Crystals that contain selenium: density and mean nearest-neighbour distance

The table lists the density and mean nearest-neighbour distance of 11 crystals that contain selenium. All values were calculated with LDA in CP2K.

| crystal | structure | density (g/cm³) | mean nearest-neighbour distance (Å) |
|---|---|---|---|
| Sn6Te3Se2S | C2/m | 6.46 | 2.957 |
| ScSb3Te4Se2 | R3m | 6.22 | 2.880 |
| SnPbSeS | C2 | 7.16 | 2.825 |
| Ge2TeSe | R-3m | 6.30 | 2.820 |
| Zn4CdTe4Se | R-3m | 7.19 | 2.778 |
| Ge4SnSe5 | Cm | 5.94 | 2.647 |
| ZrSe2 | Pca2_1 | 6.26 | 2.615 |
| CaMg3Se4 | Cm | 3.21 | 2.585 |
| CaMgGaAgSe4 | I-4 | 4.37 | 2.500 |
| Ga7InTe3Se5 | P3m1 | 5.42 | 2.495 |
| Cu3AsSe3S | R3m | 5.57 | 2.287 |

The mean nearest-neighbour distance and the density tend to rise together. Some crystals do not follow this. ScSb3Te4Se2 and Zn4CdTe4Se do not fit the tendency. The mean nearest-neighbour distance is 2.880 Å for ScSb3Te4Se2 and 2.778 Å for Zn4CdTe4Se. The density is 6.22 g/cm³ for ScSb3Te4Se2 and 7.19 g/cm³ for Zn4CdTe4Se, so the density of ScSb3Te4Se2 is lower. One more exception comes from CaMg3Se4 and Cu3AsSe3S. Although the mean nearest-neighbour distance of CaMg3Se4 is larger at 2.585 Å, compared with 2.287 Å for Cu3AsSe3S, the density of CaMg3Se4 is lower at 3.21 g/cm³, compared with 5.57 g/cm³ for Cu3AsSe3S. Of all entries, Zn4CdTe4Se shows the highest density (7.19 g/cm³). The lowest density belongs to CaMg3Se4 (3.21 g/cm³).